The table below lists the density, mean nearest-neighbour distance and density of states near the Fermi level of 11 crystals that contain scandium, all calculated with PBE+D3(BJ) in VASP.

| crystal | density (g/cm³) | mean nearest-neighbour distance (Å) | DOS within 0.2 eV of the Fermi level (states/eV per atom) |
|---|---|---|---|
| Sc2Sb2Te3 (R-3m) | 6.06 | 2.9377 | 0.98 |
| ScNbPSe2 (R3m) | 5.49 | 2.5718 | 0.42 |
| ScTaSb2Cl2 (P2/m) | 6.52 | 2.6358 | 0.50 |
| ScPTe2Se2 (P-6m2) | 5.71 | 2.7384 | 0.65 |
| ScNbAs2Cl2 (P-6m2) | 5.00 | 2.6633 | 0.65 |
| ScSbTe2Se2 (P-6m2) | 6.01 | 2.8643 | 0.64 |
| ScTaTe2O2 (P3m1) | 7.47 | 2.3698 | 0.66 |
| ScNbS4 (P2/m) | 3.72 | 2.4585 | 0.13 |
| Sc2GeTe2Se2 (R-3m) | 5.02 | 2.6697 | 0.84 |
| ScCuBr2F2 (P4mm) | 4.58 | 2.2945 | 0.16 |
| Sc2In2Te3 (R-3m) | 5.65 | 2.9506 | 0.96 |

- The density of states near the Fermi level is highest for Sc2Sb2Te3 (0.98 states/eV per atom) and lowest for ScNbS4 (0.13 states/eV per atom).
- As a rough guide, the crystals whose mean nearest-neighbour distance is larger are mostly also the ones whose density of states near the Fermi level is higher.
- The tendency does not hold for ScTaSb2Cl2 and ScTaTe2O2. Although ScTaSb2Cl2 has a larger mean nearest-neighbour distance (2.6358 Å against 2.3698 Å), its density of states near the Fermi level (0.50 states/eV per atom) is lower than that of ScTaTe2O2 (0.66 states/eV per atom).
- Averaged over the 6 crystals that contain tellurium, the density of states near the Fermi level is 0.79 states/eV per atom. For the remaining crystals the mean is 0.37 states/eV per atom.